# Ionisation energy, surface energy and band gap of films with (10-11) faces

This table holds 11 films with (10-11) faces. Each row gives the ionisation energy, surface energy and band gap, calculated with PBEsol in VASP 6.6.1.

| crystal | crystal structure | film | ionisation energy (eV) | surface energy (J/m²) | band gap (eV) |
|---|---|---|---|---|---|
| Al2O3(10-11) | R-3c | 7.9 Å | 7.3 | 2.337 | 3.732 |
| Li2ZrN2(10-11) | P-3m1 | 10.0 Å | 3.5 | 2.323 | 1.229 |
| LuInO3(10-11) | R-3 | 9.2 Å | 5.1 | 1.804 | 1.664 |
| GaInO3(10-11) | R-3 | 8.6 Å | 6.5 | 1.656 | 1.208 |
| GaSiO3(10-11) | P-31m | 10.1 Å | 7.0 | 1.179 | 3.193 |
| MgZn2N2(10-11) | P-3m1 | 7.7 Å | 4.1 | 1.104 | 0.427 |
| CoAs2O6(10-11) | P-31m | 6.1 Å | 6.1 | 0.930 | 0.334 |
| BeF2(10-11) | P6_222 | 13.3 Å | 8.8 | 0.697 | 6.085 |
| GeS2(10-11) | P3_221 | 8.0 Å | 6.3 | 0.458 | 0.675 |
| SrCd2As2(10-11) | P-3m1 | 10.2 Å | 3.9 | 0.442 | 0.569 |
| Na3Sb(10-11) | P6_3/mmc | 8.3 Å | 2.8 | 0.395 | 0.324 |

Na3Sb(10-11) shows the lowest ionisation energy, 2.8 eV. BeF2(10-11) shows the highest, 8.8 eV. As a rule, a larger band gap comes with a higher ionisation energy. The rule is a tendency, not a law. An exception is Li2ZrN2(10-11) against CoAs2O6(10-11). Its band gap is larger (1.229 eV against 0.334 eV), yet its ionisation energy is lower (3.5 eV against 6.1 eV). Another exception comes from LuInO3(10-11) and GaInO3(10-11). The band gap of LuInO3(10-11) is 1.664 eV, and that of GaInO3(10-11) is 1.208 eV. So LuInO3(10-11) has the larger band gap. Still, its ionisation energy of 5.1 eV is lower than the 6.5 eV of GaInO3(10-11). Li2ZrN2(10-11) and GaInO3(10-11) match closely in band gap, at 1.229 eV and 1.208 eV. In ionisation energy they differ clearly, with 3.5 eV and 6.5 eV.